## Table of formation energy and band gap for crystals of space group P4/mmm that contain oxygen

Calculations with PBEsol in GPAW gave formation energy and band gap for 8 crystals of space group P4/mmm that contain oxygen. The table collects the results. The mean atomic mass is taken from the formula, not from the calculations.

| crystal | formation energy (eV/atom) | band gap (eV) | mean atomic mass (u) |
|---|---|---|---|
| NbFePb2O6 | −1.7395 | 0.0 | 66 |
| Sr2TaBiO6 | −2.3471 | 0.0 | 66 |
| Sr2FeRuO6 | −1.9627 | 0.0 | 43 |
| HfW2GeO8 | −2.0449 | 0.0 | 62 |
| LuNbPb2O6 | −2.2084 | 0.5 | 78 |
| CsLaSi2O6 | −2.4546 | 1.5 | 42 |
| CeHfO4 | −3.4478 | 1.9 | 64 |
| LaTa2TlO7 | −2.7623 | 2.1 | 74 |

The table shows a tendency. As the band gap grows, the formation energy mostly falls. The tendency fails for LuNbPb2O6 and Sr2TaBiO6. The band gap is 0.5 eV for LuNbPb2O6 and 0.0 eV for Sr2TaBiO6. The formation energy is −2.2084 eV/atom for LuNbPb2O6 and −2.3471 eV/atom for Sr2TaBiO6, so that of LuNbPb2O6 is higher.

Measured band gaps are usually larger than those from PBEsol.